Below you'll find substitution energy and change in volume per atom for 9 tantalum-doped crystals. These are calculated values (PBE, run in VASP 6.6.1).

| crystal | crystal structure | defect | substitution energy (eV) | change in volume (%) |
|---|---|---|---|---|
| ScCd3 | P6_3/mmc | Ta-doped, cell of 24 atoms | 2.41 | −1.7 |
| ScN | rock salt | Ta-doped, cell of 32 atoms | 0.50 | −1.0 |
| Zr4MoC5 | R-3m | Ta-doped, cell of 30 atoms | 0.45 | −0.8 |
| V | bcc | Ta-doped, cell of 32 atoms | 0.23 | 1.2 |
| TiNbN2 | Pmm2 | Ta-doped, cell of 32 atoms | 0.04 | 0.0 |
| V2CoNiSi2 | P-4m2 | Ta-doped, cell of 24 atoms | −0.02 | 1.7 |
| WMoN2 | P6_3/mmc | Ta-doped, cell of 32 atoms | −1.21 | 0.4 |
| ReWO6 | P4/mmm | Ta-doped, cell of 32 atoms | −1.41 | 1.0 |
| RuWO5 | Pmma | Ta-doped, cell of 28 atoms | −2.24 | 0.8 |

Ta-doped V2CoNiSi2 has the largest change in volume per atom in the table (1.7 %), and Ta-doped ScCd3 has the smallest change in volume per atom (−1.7 %). As a rule, a higher substitution energy goes along with a smaller change in volume per atom in this table, though it doesn't hold for every pair. A case that breaks the pattern is Ta-doped V. Its substitution energy is higher than that of Ta-doped WMoN2 (0.23 eV vs. −1.21 eV), and still its change in volume per atom is larger, 1.2 % against 0.4 % for Ta-doped WMoN2. Ta-doped V2CoNiSi2 also goes against the trend when compared with Ta-doped RuWO5. Its substitution energy is higher at −0.02 eV against −2.24 eV, while its change in volume per atom is larger at 1.7 % against 0.8 %. Note on the defects: they are neutral, and the reference for added or removed atoms is the pure elements.